This table holds the outward shift of the neighbours and maximum shift of a host atom of 14 point defects in crystals that contain germanium. All values were computed in tblite 0.8.0 at the GFN1-xTB level.

```
crystal    crystal structure                                                                                          defect  mean outward shift of neighbours (Å)  max. shift of a host atom (Å)
SiGeSn2                  R3m                                                             Sn-on-Si antisite, cell of 28 atoms                                  0.17                          0.185
Si3Ge4Sn                Pmm2                                     Sn-on-Ge antisite (next to 2 Si and 2 Sn), cell of 32 atoms                                  0.16                          0.204
Ge                     Pm-3m                                                                    Ge vacancy, cell of 31 atoms                                  0.13                          0.128
Si7Ge3                    Cm                                               Ge-on-Si antisite (site 7 of 7), cell of 30 atoms                                  0.05                          0.051
SiGe7                     Cm                                                             Ge-on-Si antisite, cell of 32 atoms                                  0.03                          0.031
Si2Ge2Sn                  Cm                                     Si-on-Ge antisite (next to 3 Si and 1 Sn), cell of 30 atoms                                 −0.05                          0.070
SiGe3                   C2/m                                                      Ge vacancy (site 6 of 6), cell of 31 atoms                                 −0.06                          0.191
SiGe11                    Cm                                                    Ge vacancy (site 11 of 11), cell of 23 atoms                                 −0.07                          0.119
Si4GeSnC4                R3m                                                       C vacancy (site 2 of 4), cell of 29 atoms                                 −0.13                          0.637
Si3Ge                   P3m1  Si vacancy (next to 3 Ge and 1 Si), −1.5% biaxial strain in the (0001) plane, cell of 35 atoms                                 −0.24                          0.252
Ge3C                   P-4m2                                               C-on-Ge antisite (next to 4 Ge), cell of 32 atoms                                 −0.30                          0.299
Ge3Sn                   P3m1                                                                    Sn vacancy, cell of 35 atoms                                 −0.35                          0.398
Si4Ge3C                P-43m                                                              C-on-Si antisite, cell of 32 atoms                                 −0.42                          0.421
SiGe3Sn2                P3m1                                            Ge vacancy (next to 1 Ge and 3 Si), cell of 23 atoms                                 −0.67                          2.617
```

The largest outward shift of the neighbours in the set belongs to the Sn-on-Si antisite in SiGeSn2 at 0.17 Å, the smallest to the Ge vacancy in SiGe3Sn2 at −0.67 Å. As a tendency, the crystals with the larger maximum shifts of a host atom are those with the smaller outward shifts of the neighbours, with some exceptions. This does not hold for the Sn-on-Si antisite in SiGeSn2 against the Ge-on-Si antisite in SiGe7. With 0.185 Å its maximum shift of a host atom is larger than the 0.031 Å of the Ge-on-Si antisite in SiGe7, but its outward shift of the neighbours is larger: 0.17 Å compared with 0.03 Å.